# Computed density, formation energy, volume per atom and band gap for crystals that contain sulfur

Calculations with PBE, run in VASP 6.6.1, supply the density, formation energy, volume per atom and band gap of the 19 crystals that contain sulfur in the table.

```
crystal,structure,density (g/cm³),formation energy (eV/atom),volume per atom (Å³),band gap (eV)
Bi4TeSO4,P4/nmm,9.0,-0.9206,19.56,0.000
ZnCd2TeS2,Imm2,4.9,-0.5626,27.11,0.477
Mg3Zn5S8,Pm,3.1,-0.9946,22.28,2.416
ZrIn2S2N2,P-6m2,5.4,-0.3689,18.20,0.000
Sr4SO3,Pm-3m,4.3,-2.3916,20.68,2.678
In3SbS4,I-43m,4.2,-0.1460,29.29,0.643
Pb7Se5S2,Immm,7.8,-0.5590,29.18,0.442
Hg5Te4S,I4/mmm,9.2,0.0127,27.88,0.000
Ge3SnS4,Cmmm,4.5,-0.2367,21.28,0.000
MgSn3Pb2S6,P4/mmm,5.5,-0.5845,24.88,0.000
Ti2SN2,Cmc2_1,2.8,-1.2560,18.53,1.306
Mg5Cd3Se3S5,Cm,3.5,-1.0815,25.50,1.844
AlInS3,R32,3.9,-0.7424,20.13,1.288
MgCu2SiS4,Pmn2_1,3.4,-0.7124,19.07,1.651
Zn3Cd2TeS4,R3m,4.6,-0.5950,24.19,0.000
Na2Bi2S3O,Imm2,5.4,-0.7919,22.31,0.224
Ge4Te2SeS,C2/m,5.6,-0.1176,24.15,0.291
ZnCd3SeS3,Pmm2,4.7,-0.6565,25.39,1.012
Zn4Bi2S,P4/mmm,6.6,0.2126,25.47,0.000
```

Hg5Te4S has the highest density in the table, 9.2 g/cm³, and Ti2SN2 the lowest, 2.8 g/cm³. As a rule, the crystals with the larger band gap show the lower density.

One exception involves Pb7Se5S2 and Ge3SnS4. Although Pb7Se5S2 has the larger band gap, with 0.442 eV against 0.000 eV, its density of 7.8 g/cm³ is higher than that of Ge3SnS4, 4.5 g/cm³. Averaged over the 3 crystals that contain bismuth, the density comes to 7.0 g/cm³, compared with 4.8 g/cm³ for the rest.